For 10 crystals of space group Pm-3m that contain nitrogen, the lattice parameter a and bulk modulus were calculated with PBEsol using VASP, and the results are given below.

| crystal | a (Å) | bulk modulus (GPa) |
|---|---|---|
| Ca3AsN | 4.711 | 66 |
| Ca3SbN | 4.811 | 62 |
| Ca3BiN | 4.850 | 59 |
| Hf4CN3 | 4.519 | 285 |
| Ca3PN | 4.670 | 67 |
| Sc4C3N | 4.597 | 174 |
| TiNb3N4 | 4.342 | 328 |
| TiV3N4 | 4.109 | 332 |
| AlIn3N4 | 4.540 | 194 |
| Ti4BN3 | 4.261 | 269 |

The lattice parameter a ranges from 4.109 Å for TiV3N4 to 4.850 Å for Ca3BiN. The lattice parameter a and the bulk modulus tend to move in opposite directions: a larger lattice parameter a usually goes with a lower bulk modulus. An exception is Hf4CN3, whose lattice parameter a of 4.519 Å is larger than that of Ti4BN3 (4.261 Å), while its bulk modulus, 285 GPa, is higher than that of Ti4BN3, 269 GPa. For Ca3PN 4.670 Å, Ca3AsN 4.711 Å, Ca3SbN 4.811 Å, Ca3BiN 4.850 Å, one element goes down its group from crystal to crystal, and each step raises the lattice parameter a.